This table lists the volume per atom and density of 11 crystals of space group P6_3mc, as calculated with SevenNet-l3i5 in SevenNet.

```
crystal  volume per atom (Å³)  density (g/cm³)
RuWCN                  10.400             12.4
CeCuSn                 23.180              7.7
ZnS                    20.255              4.0
AlNO4                  15.329              1.9
Ga3SbN2                16.166              6.1
ZnSe                   23.684              5.1
HfC                    14.795             10.7
MgZn4O5                12.376              4.9
Sc2BN3                 11.784              3.4
MgS                    23.142              2.0
Ge3Sn                  26.443              5.3
```

Across the table, knowing the density of a crystal says little about its volume per atom. For reference, the density equals the mean atomic mass over the volume per atom, and a factor of 1.6605 converts u/Å³ to g/cm³.